## Crystals of space group Fmm2 that contain nickel: volume per atom and lattice parameter b

The table below lists the volume per atom and lattice parameter b of 10 crystals of space group Fmm2 that contain nickel, calculated with SevenNet-l3i5 in SevenNet. The column for mean atomic mass requires no calculation of the kind described above. It is determined by the formula.

```
crystal          volume per atom (Å³)   b (Å)  mean atomic mass (u)
FeNi3B2                          8.74   7.089                 42.26
FeCoNi2B2                        8.84   7.180                 42.30
CoNi3B2                          8.72   7.025                 42.77
V4Co2Ni2Si3Ge                   13.69   7.732                 49.66
Ti2TaNbAl8Ni4                   14.34   8.939                 51.26
V4Co2Ni2SiGe3                   14.06   7.798                 57.08
Al12Ni2Rh6IrRu3                 13.34   8.428                 64.75
Fe4Co6NiPt                      11.44   6.828                 69.23
Al12Ni2Rh6Ir3Ru                 13.40   8.440                 72.35
Ni8BiSbAs6                      15.57  10.197                 78.11
```

- The largest lattice parameter b in the table belongs to Ni8BiSbAs6, at 10.197 Å. The smallest belongs to Fe4Co6NiPt, at 6.828 Å.
- A larger volume per atom generally goes together with a larger lattice parameter b in this table.
- V4Co2Ni2Si3Ge and Al12Ni2Rh6IrRu3 run against this tendency. V4Co2Ni2Si3Ge has the larger volume per atom of the two (13.69 Å³ against 13.34 Å³), yet its lattice parameter b is smaller (7.732 Å against 8.428 Å).
- Of the crystals in the table, 3 contain iron. Their mean lattice parameter b is 7.032 Å, while that of the other crystals is 8.366 Å.